# Point defects in crystals that contain zinc compared by change in volume per atom and distance to the site's neighbours

For 6 point defects in crystals that contain zinc, the following table gives the change in volume per atom and distance to the site's neighbours as calculated with PBE+D3(BJ) in the unnamed code.

```
crystal   crystal structure                                                               defect  change in volume (%)  mean distance to neighbours (Å)
Zn3Pb5O8               P4mm                                           Ga-doped, cell of 32 atoms                  -2.4                             2.01
MgZnCl4                C2/m  In-doped, +1.6% biaxial strain in the (100) plane, cell of 36 atoms                   0.8                             2.73
ZnSn3O4                I4mm                                           Ga-doped, cell of 32 atoms                  -0.8                             2.06
MgZnH4O4               C2/m                                           Sb-doped, cell of 40 atoms                   7.4                             2.37
ZnIn2S4              P6_3mc                                           Fe-doped, cell of 42 atoms                   0.1                             2.30
ZnSiSb2                 R3m                                           Ga-doped, cell of 28 atoms                   0.6                             2.63
```

No crystal here goes above the distance to the site's neighbours of In-doped MgZnCl4, which is 2.73 Å, or below that of Ga-doped Zn3Pb5O8, which is 2.01 Å. As a rule of thumb, the distance to the site's neighbours tends to be larger where the change in volume per atom is larger. There are exceptions. Not all crystals follow this pattern. The change in volume per atom is larger for Sb-doped MgZnH4O4 (7.4 %) than for In-doped MgZnCl4 (0.8 %), whereas the distance to the site's neighbours of Sb-doped MgZnH4O4 (2.37 Å) is smaller than that of In-doped MgZnCl4 (2.73 Å). The mean distance to the site's neighbours is 2.15 Å among the 3 crystals that contain oxygen, compared with 2.55 Å among the rest.